### Crystals of three elements: density and volume per atom

Each row is one of 10 crystals of three elements. The density and volume per atom come from calculations with PBEsol. The program was VASP.

| crystal | density (g/cm³) | volume per atom (Å³) |
|---|---|---|
| Fe2Co5Pt3 (P3m1) | 13.373 | 12.31 |
| W3Mo5N8 (Cm) | 11.983 | 9.90 |
| Ta3Nb2C5 (Cm) | 11.552 | 11.34 |
| TiTaGe2 (Pmm2) | 9.668 | 16.06 |
| Cu2AsF (P-4m2) | 6.270 | 14.63 |
| Ga5InAs6 (P31m) | 5.374 | 23.51 |
| CsAlF4 (P4/mmm) | 4.374 | 14.92 |
| MgMnTe2 (P-4m2) | 4.362 | 31.83 |
| ZrTiS4 (R-3m) | 4.322 | 17.12 |
| Al3BP4 (Cc) | 2.493 | 17.96 |

On the whole, a crystal with a larger volume per atom has a lower density. This is a tendency, not a law. Compare Ga5InAs6 and ZrTiS4. Ga5InAs6 has the larger volume per atom, 23.51 Å³ against 17.12 Å³. But its density, 5.374 g/cm³, is higher than the 4.322 g/cm³ of ZrTiS4. Density is mean atomic mass divided by volume per atom. For Ga5InAs6 the mean mass is 76 u, and for ZrTiS4 it is 45 u. So Ga5InAs6 is denser, even with the larger volume per atom. The largest volume per atom belongs to MgMnTe2, with 31.83 Å³. The smallest volume per atom belongs to W3Mo5N8, with 9.90 Å³.